### Calculated mean nearest-neighbour distance, formation energy and band gap of crystals of space group Cmc2_1

For 6 crystals of space group Cmc2_1, the mean nearest-neighbour distance, formation energy and band gap were calculated with WC using SIESTA 5.4.2. The results are collected in the following table.

<table>
<tr><th>crystal</th><th>mean nearest-neighbour distance (Å)</th><th>formation energy (eV/atom)</th><th>band gap (eV)</th></tr>
<tr><td>Nb3N2O3</td><td>1.972</td><td>-2.017</td><td>0.00</td></tr>
<tr><td>Ge3N2O3</td><td>1.892</td><td>-0.910</td><td>0.84</td></tr>
<tr><td>Ti3N2O3</td><td>1.924</td><td>-2.626</td><td>1.74</td></tr>
<tr><td>AlGa2N3</td><td>1.914</td><td>-1.042</td><td>2.65</td></tr>
<tr><td>Zr3N2O3</td><td>2.076</td><td>-2.863</td><td>2.73</td></tr>
<tr><td>Hf3N2O3</td><td>2.055</td><td>-2.952</td><td>3.23</td></tr>
</table>

The highest formation energy in the table belongs to Ge3N2O3 (-0.910 eV/atom), the lowest to Hf3N2O3 (-2.952 eV/atom). Crystals with a larger mean nearest-neighbour distance tend to have a lower formation energy, although the relation is not strict. One departure from the trend concerns Nb3N2O3 and Ti3N2O3. With a mean nearest-neighbour distance of 1.972 Å, Nb3N2O3 lies above Ti3N2O3 at 1.924 Å, but its formation energy, -2.017 eV/atom, is higher than that of Ti3N2O3, -2.626 eV/atom. The sequence Ti3N2O3 -2.626 eV/atom, Zr3N2O3 -2.863 eV/atom, Hf3N2O3 -2.952 eV/atom replaces one element by the next heavier member of its group, and the formation energy decreases at every step.